This table lists the ionisation energy, minimum direct gap and electron affinity of 6 films with (100) faces that contain oxygen, calculated with PW91 in SIESTA 5.4.2. Before these calculations, all structures had been relaxed with PBE.

| crystal | crystal structure | film | ionisation energy (eV) | minimum direct gap (eV) | electron affinity (eV) |
|---|---|---|---|---|---|
| HfGeO4(100) | Cmmm | 16.5 Å | 7.71 | 0.75 | 7.0 |
| Ga2O3(100) | C2/m | 18.2 Å | 7.07 | 1.88 | 5.2 |
| Mg5ZnO6(100) | C2/m | 9.0 Å | 4.21 | 1.69 | 2.5 |
| LaAlO3(100) | I4/mcm | 8.1 Å | 6.09 | 3.81 | 2.3 |
| HfO2(100) | P4_2/nmc | 10.8 Å | 5.81 | 3.90 | 2.0 |
| CsClO3(100) | Pmn2_1 | 6.6 Å | 6.04 | 5.59 | 0.5 |

There is a general tendency here: the minimum direct gap is mostly smaller where the electron affinity is larger. Not every pair fits. The electron affinity of Ga2O3(100) is larger than that of Mg5ZnO6(100) (5.2 eV against 2.5 eV), and still the minimum direct gap of Ga2O3(100) is larger (1.88 eV against 1.69 eV). The largest electron affinity in the table belongs to HfGeO4(100), at 7.0 eV, and the smallest electron affinity belongs to CsClO3(100), at 0.5 eV.